For 12 sheets that contain sulfur, the table gives the minimum direct gap and mean nearest-neighbour distance as PBE+D3 calculations in SIESTA 5.4.2 yield them.

| crystal | form | minimum direct gap (eV) | mean nearest-neighbour distance (Å) |
|---|---|---|---|
| Sb2TeSeS | 2 layers | 0.39 | 2.900 |
| Bi2S3 | parallel, S over a deeper S | 0.71 | 2.816 |
| Sb4SeS5 | 3 layers | 0.24 | 2.750 |
| Sb2S3 | 2 layers | 0.51 | 2.746 |
| Sn4Se3S5 | 2 layers | 1.01 | 2.656 |
| In2S3 | single layer | 1.23 | 2.609 |
| Ga2In2Se3S | 2 layers | 1.12 | 2.557 |
| LaBiS2O | 2 layers | 0.67 | 2.544 |
| GaInS2 | single layer | 2.04 | 2.471 |
| GaS | 2 layers | 2.17 | 2.367 |
| ZnGa2S4 | single layer | 1.44 | 2.306 |
| SiS2 | 2 layers | 3.21 | 2.161 |

At the top of the range in mean nearest-neighbour distance stands Sb2TeSeS with 2.900 Å. At the bottom stands SiS2 with 2.161 Å. As a rule, the crystals with the larger mean nearest-neighbour distance show the smaller minimum direct gap. Bi2S3 and Sb2S3 run against this trend: Bi2S3 has the larger mean nearest-neighbour distance (2.816 Å against 2.746 Å), yet its minimum direct gap is larger, 0.71 eV against 0.51 eV.